Minimum direct gap, mean nearest-neighbour distance, electron affinity and ionisation energy of films with (001) faces that contain sulfur

Listed below are 11 films with (001) faces that contain sulfur with their minimum direct gap, mean nearest-neighbour distance, electron affinity and ionisation energy, as obtained from r2SCAN calculations in VASP.

| crystal | crystal structure | film | minimum direct gap (eV) | mean nearest-neighbour distance (Å) | electron affinity (eV) | ionisation energy (eV) |
|---|---|---|---|---|---|---|
| OsS2(001) | Pa-3 | 8.4 Å | 0.81 | 2.2396 | 4.2 | 4.98 |
| BaMoS4(001) | I4_1/a | 12.2 Å | 1.48 | 2.3549 | 4.6 | 6.05 |
| SnS2(001) | Fd-3m | 5.2 Å | 1.70 | 2.4735 | 4.5 | 6.16 |
| KSbS2(001) | C2/c | 5.8 Å | 1.70 | 2.6017 | 3.3 | 5.00 |
| PbS(001) | rock salt | 11.8 Å | 1.76 | 2.7080 | 2.9 | 4.64 |
| AgPbAsS3(001) | P2_1/c | 3.6 Å | 1.98 | 2.3938 | 3.5 | 5.27 |
| AlGaS3(001) | C2/m | 13.5 Å | 1.98 | 2.2595 | 4.9 | 6.77 |
| Na4ZnCdS4(001) | I222 | 5.4 Å | 2.88 | 2.5766 | 2.3 | 5.07 |
| SrS(001) | rock salt | 17.9 Å | 2.90 | 3.0008 | 1.9 | 4.75 |
| ZnS(001) | P4_2/mnm | 11.4 Å | 2.96 | 2.2687 | 3.3 | 6.31 |
| CaSO4(001) | Cmcm | 3.5 Å | 6.17 | 1.6335 | 1.5 | 7.16 |

The mean nearest-neighbour distance and the ionisation energy largely run in opposite directions: the higher the ionisation energy, the smaller the mean nearest-neighbour distance in most cases. Against this tendency, the mean nearest-neighbour distance of SnS2(001) (2.4735 Å) is larger than that of OsS2(001) (2.2396 Å), even though the ionisation energy of SnS2(001) (6.16 eV) is higher than that of OsS2(001) (4.98 eV). The largest mean nearest-neighbour distance in the table is found for SrS(001) (3.0008 Å), the smallest for CaSO4(001) (1.6335 Å).